Degrees of spin polarisation near the Fermi level for a set of crystals that contain oxygen

The table lists the degrees of spin polarisation near the Fermi level of 12 crystals that contain oxygen, calculated with RPBE in SIESTA. Prior to these calculations, all structures were relaxed with PBEsol. No calculation is needed for the mean atomic mass, which follows from the composition given by the formula.

```
crystal    structure  degree of spin polarisation (%)  mean atomic mass (u)
VO2           rutile                            98.51                  27.6
Ca2FeCuO4     P4/mmm                            55.43                  32.9
MgCo3O4         P3m1                            77.42                  33.1
TiNbO4         P-4m2                            90.16                  34.1
MgCu3O4         P3m1                             9.51                  34.9
MnSbO3           R3m                           100.00                  44.9
Sr2NbRuO6       I4/m                            83.91                  46.5
Sr2NbRuO6       C2/m                            81.96                  46.5
HfRuSn2O6     P4/mmm                             2.90                  61.3
CsGaRe2O6     P4/mmm                            20.50                  67.1
RuSnPb2O6       I4/m                            92.00                  73.0
Ba2CoHgO4     P4/mmm                            55.50                  74.8
```

With 100.00 %, MnSbO3 has the highest degree of spin polarisation near the Fermi level of all entries, whereas the degree of spin polarisation near the Fermi level of HfRuSn2O6, 2.90 %, is the lowest. Within this set, the mean atomic mass gives no useful indication of the degree of spin polarisation near the Fermi level. Not all of these crystals are necessarily makeable, and calculations of this kind do not decide the matter. Some exist only on paper.